The table lists the distance to the site's neighbours, substitution energy and change in volume per atom of 9 point defects in crystals that contain gallium, calculated with SevenNet-0 in SevenNet 0.13.0.

```
crystal    crystal structure                      defect  mean distance to neighbours (Å)  substitution energy (eV)  change in volume (%)
MgGa2O4               spinel  Li-doped, cell of 28 atoms                             2.01                      2.86                 0.070
Ga3Pt2                 P-3m1  Cu-doped, cell of 30 atoms                             2.71                      1.26                −0.675
GaAlSb2                   Pm  In-doped, cell of 24 atoms                             2.83                      0.11                 1.639
GaP              zinc blende  Br-doped, cell of 32 atoms                             2.76                      0.11                 1.346
GaNi               CsCl type  Si-doped, cell of 32 atoms                             2.42                     −0.24                −0.749
AlGa3Sb4                Amm2  As-doped, cell of 32 atoms                             2.55                     −0.31                −1.349
AlGa3O6                   R3  Si-doped, cell of 40 atoms                             1.84                     −1.30                −1.052
AlGa2InO6                 R3  Si-doped, cell of 40 atoms                             1.84                     −1.67                −0.962
AlGaB2N4                P3m1   O-doped, cell of 32 atoms                             1.54                     −1.94                −1.877
```

The change in volume per atom tends to be larger where the distance to the site's neighbours is larger. As-doped AlGa3Sb4 and Li-doped MgGa2O4 go against this. As-doped AlGa3Sb4 has the larger distance to the site's neighbours (2.55 Å against 2.01 Å), yet its change in volume per atom is smaller: −1.349 % against 0.070 %. The defects are neutral, and their energies are for atoms exchanged with the pure elements.